This table gives calculated values of volume per atom, formation energy and band gap for 10 crystals that contain sulfur. The calculations were done with optB86b-vdW in VASP. Bear in mind that the mean atomic mass needs no calculation of this kind, since it comes straight from the formula.

```
crystal	structure	volume per atom (Å³)	mean atomic mass (u)	formation energy (eV/atom)	band gap (eV)
Pb4TeSeS2	Pm	29.690	137.44	-0.5396	0.4
TlS	I4/mcm	25.988	118.22	-0.3210	0.3
PtSeS	P3m1	20.490	102.04	-0.4162	0.3
Zn3PbTeSe2S	Pm	26.745	90.12	-0.5012	1.2
SnSeS	P3m1	24.617	76.58	-0.4587	0.3
TaW2MoS8	Pmm2	18.257	75.09	-1.0587	0.0
CdS	wurtzite	25.444	72.23	-0.7015	1.1
Zn5Se3S2	I-4m2	21.697	62.79	-0.7597	1.4
Zn2AlAgS4	I-42m	20.446	49.23	-0.8806	1.8
BeS	NiAs type	12.371	20.54	-0.7486	1.5
```

Broadly speaking, where the mean atomic mass is higher, the formation energy is higher as well. Compared with BeS, TaW2MoS8 has the higher mean atomic mass (75.09 u against 20.54 u), yet its formation energy of −1.0587 eV/atom is lower than the −0.7486 eV/atom of BeS.

The highest formation energy in this table is that of TlS, −0.3210 eV/atom, while the lowest is that of TaW2MoS8, −1.0587 eV/atom. SnSeS and TaW2MoS8 have nearly the same mean atomic mass (76.58 u and 75.09 u), but their formation energy differs clearly: −0.4587 eV/atom against −1.0587 eV/atom.